# Summary of density of states near the Fermi level and maximum shift of a host atom across hafnium interstitials

The table lists density of states near the Fermi level and maximum shift of a host atom for 6 hafnium interstitials, calculated with PBE in VASP 6.6.1.

| crystal | crystal structure | defect | DOS within 0.4 eV of the Fermi level (states/eV per atom) | max. shift of a host atom (Å) |
|---|---|---|---|---|
| HfC | rock salt | Hf interstitial, cell of 33 atoms | 0.2 | 0.5 |
| Hf4C3N | Pm-3m | Hf interstitial, cell of 33 atoms | 0.2 | 0.5 |
| Zr4HfC2N3 | R-3m | Hf interstitial, cell of 31 atoms | 0.3 | 0.7 |
| Hf5Al2C3 | R-3m | Hf interstitial, cell of 31 atoms | 0.3 | 2.5 |
| Hf3N2 | R-3m | Hf interstitial, cell of 36 atoms | 0.4 | 0.3 |
| Hf2PN | R-3m | Hf interstitial, cell of 29 atoms | 0.4 | 0.6 |

The maximum shift of a host atom ranges from 0.3 Å for the Hf interstitial in Hf3N2 to 2.5 Å for the Hf interstitial in Hf5Al2C3. In this set, the density of states near the Fermi level does not follow the maximum shift of a host atom in any clear way.